The table below gives gap between filled and empty levels and maximum atomic spin moment for 8 point defects in crystals that contain nitrogen, all calculated with r2SCAN using GPAW 26.7.0. The crystal structures were relaxed with PBEsol before these calculations.

```
crystal	crystal structure	defect	gap between filled and empty levels (eV)	max. spin moment of an atom (μB)
GaAl3N4	P-43m	N vacancy, cell of 31 atoms	0.00	0.155
AlB2N3	P3m1	25% Si	0.00	0.164
GaAlN2	C222	Hg-doped, −1.5% biaxial strain in the (110) plane, cell of 32 atoms	0.00	0.087
ZnGeN2	P3m1	Zn-on-Ge antisite, cell of 36 atoms	0.00	0.000
GaInN2	P-4m2	In vacancy, cell of 31 atoms	0.21	0.257
GaN	wurtzite	Ga vacancy, cell of 35 atoms	0.27	0.277
Si2N2O	Cmc2_1	25% P	1.31	0.307
Si3N4	I-43d	C-doped, cell of 28 atoms	1.64	0.245
```

Where the maximum atomic spin moment is larger, the gap between filled and empty levels is usually larger too. One case against the trend: for the Ga vacancy in GaN the maximum atomic spin moment is 0.277 μB and the gap between filled and empty levels is 0.27 eV, for C-doped Si3N4 the maximum atomic spin moment is 0.245 μB and the gap between filled and empty levels is 1.64 eV. The larger maximum atomic spin moment here comes with the smaller gap between filled and empty levels. The 3 crystals that contain aluminium have a mean gap between filled and empty levels of 0.00 eV. The others average 0.69 eV.